Listed are 10 crystals with the zinc-blende structure together with their band gap and linear thermal expansion coefficient at 300 K. The numbers come from calculations with LDA, run in VASP.

```
crystal  band gap (eV)  linear thermal expansion at 300 K (×10⁻⁶/K)
ZnO              0.686                                            3
AlN              3.231                                            3
CdSe             0.418                                            3
AlAs             1.319                                            4
AlSb             1.114                                            4
InAs             0.000                                            5
MgO              3.709                                            5
ZnSe             1.259                                            7
ZnTe             1.294                                            8
CuI              1.261                                           12
```

Averaged over the 3 crystals that contain aluminium, the linear thermal expansion coefficient at 300 K is 4 ×10⁻⁶/K, compared with 6 ×10⁻⁶/K for the rest. The band gap does not appear to depend in any clear way on the linear thermal expansion coefficient at 300 K for these crystals.